This table holds calculated degree of spin polarisation near the Fermi level and maximum atomic spin moment for 8 crystals that contain manganese. I ran the calculations in Quantum ESPRESSO at the PBEsol level. No calculation was needed for the mean atomic mass, since the formula fixes it.

| crystal | degree of spin polarisation (%) | mean atomic mass (u) | max. spin moment of an atom (μB) |
|---|---|---|---|
| MnCoS (half-Heusler) | 99.53 | 49 | 3.130 |
| V2MnCo (P4/mmm) | 38.24 | 54 | 1.145 |
| Mn2ZnNi4Si (R-3m) | 23.63 | 55 | 3.145 |
| VMnNi6 (Pmm2) | 4.79 | 57 | 2.802 |
| MnCo3 (R-3m) | 43.33 | 58 | 2.643 |
| Mn5Co3NiPt (P4mm) | 62.25 | 71 | 3.225 |
| SrMnAuAs2 (I-4m2) | 52.36 | 98 | 3.639 |
| MnFe2Ni2Pt3 (Pmm2) | 45.06 | 109 | 3.239 |

As a rule, the mean atomic mass and the maximum atomic spin moment rise together in this table, though not in every case. The tendency does not hold for MnCo3 and MnCoS. The mean atomic mass of MnCo3 is higher (58 u against 49 u), but its maximum atomic spin moment (2.643 μB) is smaller than that of MnCoS (3.130 μB).

Separating out the 4 crystals that contain cobalt gives a mean maximum atomic spin moment of 2.536 μB for them and 3.206 μB for the rest. Of the crystals listed, SrMnAuAs2 has the largest maximum atomic spin moment (3.639 μB) and V2MnCo the smallest maximum atomic spin moment (1.145 μB).

These results say nothing about whether each crystal can be made. Some of the crystals have so far been described only on paper.